# Computed band gaps of crystals that contain antimony

We calculated the band gaps of 11 crystals that contain antimony with TPSS. The calculations were run in VASP, and the results are collected in the table below. All structures were first relaxed with PBE+D3(BJ). Only then were the listed properties calculated, with a different method. The mean atomic mass listed here follows from the formula alone and is not an output of the calculations.

```
crystal           band gap (eV)  mean atomic mass (u)
SbSeI (Pnma)              1.402                109.21
InBi2SbS6 (Cm)            0.903                 84.69
SbSI (Pnma)               1.648                 93.57
Bi2SbSe3 (P3m1)           0.000                129.44
BiSbTeSe2 (R3m)           0.413                123.26
BiSbS3 (C2/m)             0.573                 85.38
NbSbCl (P3m1)             0.000                 83.37
BiSb3Te2Se4 (Pm)          0.319                114.53
Sb2Te3 (Pnma)             0.376                125.26
BiSbTeSe2 (R-3m)          0.382                123.26
Al2B2SbN3 (P3m1)          0.000                 29.92
```

Sorting the table by the band gap leaves the mean atomic mass without any clear pattern. The 3 crystals that contain sulfur have a mean band gap of 1.041 eV. For the others the mean is 0.361 eV.